Listed below are 12 crystals of space group Pm-3m together with their formation energy, volume per atom and maximum atomic spin moment, as calculated in VASP 6.6.1 at the PBE level. Bear in mind that the mean atomic mass is a property of the formula alone and not an output of the calculations.

```
crystal      formation energy (eV/atom)  volume per atom (Å³)  mean atomic mass (u)  max. spin moment of an atom (μB)
Eu3InO                           -1.391                 25.50                117.34                               6.6
Sm3InN                           -0.778                 25.12                115.98                               5.4
Eu3GaO                           -1.344                 24.27                108.32                               6.6
Gd3InN                           -0.961                 23.32                120.12                               6.8
LuCd3Ni                          -0.158                 20.20                114.18                               0.0
Mg3MnNi8Sn4                      -0.257                 14.54                 67.01                               3.5
VAl3N                             0.044                 13.01                 29.18                               0.9
V3CdN                            -0.372                 13.00                 55.85                               0.4
CdCo3N                            0.025                 11.37                 60.64                               1.1
CrFe12Si3                        -0.231                 11.06                 50.40                               2.6
IrCo3C                            0.272                 10.81                 76.21                               1.3
Fe3NiO4                          -0.791                  9.89                 36.28                               3.7
```

There is a tendency, rather than a strict rule, for a larger maximum atomic spin moment to accompany a lower formation energy. The trend does not hold for IrCo3C and LuCd3Ni. Although the maximum atomic spin moment of IrCo3C is larger (1.3 μB against 0.0 μB), its formation energy of 0.272 eV/atom is higher than the -0.158 eV/atom of LuCd3Ni. The mean formation energy is -1.175 eV/atom among the 3 crystals that contain oxygen and -0.268 eV/atom among those that do not. For the formation energy, the extremes are IrCo3C (0.272 eV/atom) and Eu3InO (-1.391 eV/atom), the former being the highest and the latter the lowest.